### Computed mean nearest-neighbour distance and Poisson's ratio of selected crystals of two elements

This table gives mean nearest-neighbour distance and Poisson's ratio for 16 crystals of two elements. None of these values are measured. They come from MACE-MPA-0 calculations carried out in MACE 0.3.16.

| crystal | structure | mean nearest-neighbour distance (Å) | Poisson's ratio |
|---|---|---|---|
| Ni3Au | Cu3Au type | 2.6170 | 0.31 |
| TiAs | rock salt | 2.5679 | 0.24 |
| Fe3Mo | Cu3Au type | 2.5415 | 0.34 |
| NbGe2 | Fddd | 2.6790 | 0.24 |
| Cu5Pt | C2/m | 2.6040 | 0.34 |
| Au3Pt | Cu3Au type | 2.9094 | 0.41 |
| FeCu7 | Fm-3m | 2.5784 | 0.35 |
| CoCu | R-3m | 2.5009 | 0.31 |
| NbAl | P4/mmm | 2.8123 | 0.39 |
| Co3Ru | Cu3Au type | 2.5506 | 0.27 |
| Fe2Ni3 | C2/m | 2.4816 | 0.30 |
| IrRu7 | P-6m2 | 2.6577 | 0.26 |
| SmY | NiAs type | 3.5739 | 0.24 |
| NbTe4 | P4/mcc | 2.8985 | 0.25 |
| Ti3N2 | R-3m | 2.0821 | 0.33 |
| MnRh | CsCl type | 2.6393 | 0.32 |

Looking at the mean nearest-neighbour distance column, the largest value is 3.5739 Å for SmY and the smallest is 2.0821 Å for Ti3N2. Knowing the mean nearest-neighbour distance of a crystal in this table tells you little about its Poisson's ratio.